The density and volume per atom of crystals that contain ruthenium from calculation

Here we turn to 15 crystals that contain ruthenium. Their density and volume per atom, as listed in the table, come from calculations with PBE performed in VASP. The mean atomic mass is not a calculated result. It follows directly from the chemical formula.

| crystal | structure | density (g/cm³) | mean atomic mass (u) | volume per atom (Å³) |
|---|---|---|---|---|
| RuB2N3 | P3m1 | 6.0 | 27 | 7.5 |
| RuC2 | I4/mmm | 8.1 | 42 | 8.5 |
| Ru2C3 | P-3m1 | 8.2 | 48 | 9.7 |
| AlRuN | P3m1 | 6.5 | 47 | 12.1 |
| Hg2Ru2O7 | Fd-3m | 8.7 | 65 | 12.5 |
| IrRu4 | P6_3/mmc | 14.2 | 119 | 13.9 |
| AlRu4 | I4/m | 10.3 | 86 | 13.9 |
| AuRu | CsCl type | 15.6 | 149 | 15.8 |
| InRu3 | R-3c | 10.9 | 105 | 15.9 |
| NaRu3 | P6/mmm | 8.4 | 82 | 16.1 |
| LiRu3Os | P4mm | 9.9 | 100 | 16.7 |
| Ta5Ru | P4/mmm | 15.9 | 168 | 17.5 |
| KRuP3 | cubic perovskite | 3.3 | 47 | 23.8 |
| In4Ru | F-43m | 7.1 | 112 | 26.1 |
| Rb3Ru | P6/mmm | 3.5 | 89 | 42.5 |

The density ranges from 3.3 g/cm³ for KRuP3 to 15.9 g/cm³ for Ta5Ru. Crystals with a higher mean atomic mass tend to have a higher density as well. The tendency is not without exceptions. Thus In4Ru has a higher mean atomic mass than Hg2Ru2O7 (112 u against 65 u), yet its density is lower: 7.1 g/cm³ compared with 8.7 g/cm³. In In4Ru each atom occupies more space than in Hg2Ru2O7, at 26.1 Å³ compared with 12.5 Å³. That alone explains why In4Ru is the less dense crystal, even with its heavier atoms, since density is mean atomic mass divided by volume per atom. A further exception is provided by Rb3Ru and RuC2. Although Rb3Ru has the higher mean atomic mass (89 u against 42 u), its density is lower than that of RuC2 (3.5 g/cm³ against 8.1 g/cm³). Heavier atoms would by themselves make Rb3Ru denser than RuC2. The volume per atom, however, is 42.5 Å³ for Rb3Ru and only 8.5 Å³ for RuC2, and because density is mass over volume per atom, the larger volume gives Rb3Ru the lower density.